The values of distance to the site's neighbours, change in volume per atom and density of states near the Fermi level below were calculated, not measured. They cover 15 point defects in crystals that contain tungsten and were obtained with LAK in VASP.

| crystal | crystal structure | defect | mean distance to neighbours (Å) | change in volume (%) | DOS within 0.4 eV of the Fermi level (states/eV per atom) |
|---|---|---|---|---|---|
| WN | WC type | 12.5% B | 2.201 | 0.92 | 0.447 |
| Ir3WO8 | Immm | Bi-doped, cell of 24 atoms | 2.246 | 4.44 | 0.366 |
| ZrWN2 | P-6m2 | As-doped, cell of 32 atoms | 2.500 | 4.81 | 0.427 |
| Ti4WC5 | R-3m | 20% P | 2.515 | 9.35 | 0.337 |
| W3MoSi5Ge3 | Cm | 16.7% Zn | 2.673 | -0.01 | 0.235 |
| W3Si5Ge | Fmm2 | Bi-doped, cell of 27 atoms | 2.764 | 4.10 | 0.141 |
| NbAl6W | P4/mmm | 8.33% Zn | 2.782 | -0.32 | 0.252 |
| W | bcc | 12.5% Nb | 2.791 | 1.37 | 0.348 |
| WSiGe | Cm | 11.1% Bi | 2.803 | 3.24 | 0.169 |
| Re3W4 | I4mm | 25% Ta | 2.816 | 1.75 | 0.648 |
| Ni3W2Si | P6_3/mmc | 25% Nb | 2.827 | 2.37 | 0.952 |
| PdIr2W | P-6m2 | Pt-doped, +0.75% biaxial strain in the (0001) plane, cell of 36 atoms | 2.844 | -0.01 | 0.645 |
| NbWSiC | Pmm2 | As-doped, cell of 32 atoms | 2.863 | 0.35 | 0.389 |
| Al10WMo | P312 | Pb-doped, cell of 36 atoms | 2.889 | 2.29 | 0.194 |
| W7Mo | P-4m2 | 7.14% Zr | 2.996 | 2.00 | 0.462 |

Knowing the density of states near the Fermi level of a crystal here says little about its distance to the site's neighbours. The mean density of states near the Fermi level is 0.182 states/eV per atom among the 3 crystals that contain germanium. It is 0.456 states/eV per atom among the others. Of all entries, Ni3W2Si with 25% Nb has the highest density of states near the Fermi level (0.952 states/eV per atom). Bi-doped W3Si5Ge has the lowest (0.141 states/eV per atom).